**Crystals that contain carbon and their formation energy and volume per atom**

This table covers 13 crystals that contain carbon. It gives their formation energy and volume per atom, calculated with PBE. The program was VASP 6.6.1. Mean atomic mass comes from the chemical formula alone, not from the calculations.

```
crystal	formation energy (eV/atom)	volume per atom (Å³)	mean atomic mass (u)
Zr6CN3 (R3)	-1.26	14.8	60.14
Zr3Hf3C2N4 (Amm2)	-1.54	12.2	74.10
Ta2NbC3 (C2/m)	-0.64	11.2	81.81
RbC8 (P6/mmm)	-0.15	13.9	20.17
Si5Ge4SnC2 (Cm)	0.24	18.6	47.81
Mn22CrB3C3 (R3m)	-0.15	9.8	45.83
Ti2Ta2CN (Cmm2)	-0.87	13.3	80.61
Si7SnC8 (R3m)	-0.06	11.2	25.71
TiSi2CO8 (P3)	-2.38	15.9	20.34
V4FeSiC2 (I4/mcm)	-0.39	10.6	38.97
HoNi2GeC (Cmcm)	-0.40	13.9	73.39
Co3W3C (Fd-3m)	-0.01	12.1	105.76
Ni2TeCS2 (P2_1)	0.20	15.9	53.52
```

The largest volume per atom belongs to Si5Ge4SnC2, at 18.6 Å³. The smallest volume per atom belongs to Mn22CrB3C3, at 9.8 Å³. No consistent relation between the volume per atom and the mean atomic mass appears in this set.

Some of these crystals exist only as calculations. Whether all of them can be made is not shown here.